### The volumes per atom of crystals that contain zinc

We calculated the volumes per atom of 8 crystals that contain zinc with PBE in VASP, and the results are listed below. The mean atomic mass is included for reference and follows from the formula alone.

| crystal | volume per atom (Å³) | mean atomic mass (u) |
|---|---|---|
| Zn3Cu2Au7 (P-62m) | 16.35 | 141.84 |
| Ba2ZnBiAs (Ima2) | 34.87 | 124.79 |
| MgZnCd2Te4 (I-42m) | 34.02 | 103.11 |
| SmZnGaCo2 (P4/nmm) | 16.53 | 80.67 |
| Zn2Ga7Ni4 (C2/m) | 15.77 | 65.66 |
| ZnSnO2 (P3m1) | 16.42 | 54.02 |
| ZrHfZn2O6 (P4/mmm) | 13.79 | 49.65 |
| LiZn (Cmmm) | 14.72 | 36.16 |

If you sort the crystals by volume per atom, the mean atomic mass generally climbs along with it, if not at every single step. Not every crystal fits, though. MgZnCd2Te4 has a larger volume per atom than Zn3Cu2Au7 (34.02 Å³ against 16.35 Å³), yet a lower mean atomic mass (103.11 u against 141.84 u).